Here we have 9 crystals that contain gallium, and the table gives their shear modulus, transverse speed of sound and maximum zone-centre phonon frequency without LO shift as we calculate them with MACE-MPA-0 in MACE 0.3.16. A calculation like this does not settle whether all these crystals can be made. Some of them exist only on paper.

| crystal | shear modulus (GPa) | transverse speed of sound (km/s) | max. phonon at Γ, no LO shift (cm⁻¹) |
|---|---|---|---|
| Ga3In5Ir4 (P-43m) | 9.8 | 0.97 | 182.25 |
| GaInTe2 (P4/mmm) | 19.1 | 1.73 | 109.82 |
| Ga2InBSb4 (P3m1) | 22.8 | 2.04 | 459.85 |
| AlGaSe3 (R32) | 23.1 | 2.12 | 264.57 |
| Ga4In4Sb3As5 (P3m1) | 23.2 | 2.10 | 232.24 |
| Ga5SbAs4 (Cm) | 29.3 | 2.38 | 242.90 |
| GaB2As2P (P3m1) | 50.1 | 3.25 | 512.45 |
| MgGaInO4 (Imma) | 65.4 | 3.48 | 611.28 |
| AlGaIn2O6 (P-6m2) | 77.4 | 3.58 | 685.10 |

AlGaIn2O6 has the highest maximum zone-centre phonon frequency without LO shift in the table, 685.10 cm⁻¹, and GaInTe2 has the lowest, 109.82 cm⁻¹. If we compare any two crystals, the one with the higher transverse speed of sound most often has the higher maximum zone-centre phonon frequency without LO shift as well. Compare Ga5SbAs4 with Ga2InBSb4. With 2.38 km/s against 2.04 km/s, Ga5SbAs4 has the higher transverse speed of sound, yet its maximum zone-centre phonon frequency without LO shift of 242.90 cm⁻¹ comes out lower than the 459.85 cm⁻¹ we find for Ga2InBSb4.